For 11 crystals of space group Pmmm, the densities below were calculated with PBE using the unnamed code. Unlike the other columns, the mean atomic mass comes from the formula alone.

| crystal | density (g/cm³) | mean atomic mass (u) |
|---|---|---|
| MgO | 2.7 | 20.15 |
| CaS3 | 2.5 | 34.06 |
| MnO | 5.3 | 35.47 |
| Al4Co3Ni | 6.1 | 42.93 |
| AlNi3 | 7.4 | 50.77 |
| ZnCd5O6 | 7.7 | 60.29 |
| Br | 3.0 | 79.90 |
| Ni5Pt | 11.4 | 81.42 |
| Cs3H | 2.2 | 99.93 |
| TiTe2 | 5.5 | 101.02 |
| In | 5.7 | 114.82 |

The density ranges from 2.2 g/cm³ for Cs3H to 11.4 g/cm³ for Ni5Pt. The mean atomic mass shows no clear dependence on the density in these data. The density averages 8.3 g/cm³ among the 3 crystals that contain nickel and 4.3 g/cm³ among the others.